**Calculated density and volume per atom of crystals of space group P6/mmm**

For 10 crystals of space group P6/mmm, we calculated the density and volume per atom with revPBE as implemented in VASP.

| crystal | density (g/cm³) | volume per atom (Å³) |
|---|---|---|
| Pb | 10.4 | 33.17 |
| Ta | 15.9 | 18.91 |
| La | 6.0 | 38.63 |
| Cs | 1.6 | 140.29 |
| Ca | 1.5 | 44.49 |
| Al | 2.6 | 17.44 |
| Li | 0.6 | 20.82 |
| Tl | 10.2 | 33.30 |
| Ga | 5.8 | 19.86 |
| Sc | 3.0 | 25.29 |

In this table, the volume per atom and the density show no clear relation. Density follows directly from two quantities, the mean atomic mass and the volume per atom. Their ratio, with mass in u and volume in Å³, is multiplied by 1.6605 to give g/cm³. Across the table, the density spans from 0.6 g/cm³ for Li up to 15.9 g/cm³ for Ta.